Below are the net spin moment per atom and formation energy of 13 crystals that contain iron. They come from PBEsol calculations in GPAW.

\begin{tabular}{lrrr}
\hline
crystal & structure & net moment per atom (μB) & formation energy (eV/atom) \\
\hline
Fe3Ni2 & R-3m & 1.82 & 0.07 \\
La2FeO4 & I4/mmm & 0.41 & -2.71 \\
FeCo & CsCl type & 2.25 & -0.03 \\
BaZrFe2O6 & R3 & 0.00 & -2.21 \\
Fe3Cu3Sb2 & P-4m2 & 0.85 & 0.14 \\
NbFeIr2O8 & Imm2 & 0.06 & -1.46 \\
MnFe2Ni2Pd & Cm & 1.68 & 0.01 \\
FeCoBi2O6 & P4mm & 0.42 & -1.12 \\
Fe4AsP & P4mm & 0.00 & -0.29 \\
AlFeCu3Pd3 & P-4m2 & 0.45 & -0.24 \\
Fe4CoCuO8 & F-43m & 0.57 & -1.12 \\
Fe2SbTe & P-6m2 & 0.57 & -0.04 \\
MnFe5Ni6 & P4/mmm & 1.45 & -0.04 \\
\hline
\end{tabular}

For the 3 crystals that contain nickel, the net spin moment per atom averages 1.65 μB. The remaining crystals average 0.56 μB. The net spin moment per atom largely follows the formation energy. Crystals with a higher formation energy mostly show a larger net spin moment per atom. Fe3Cu3Sb2 and FeCo go against this trend. The formation energy of Fe3Cu3Sb2 is higher (0.14 eV/atom against -0.03 eV/atom). Yet its net spin moment per atom is smaller: 0.85 μB against 2.25 μB.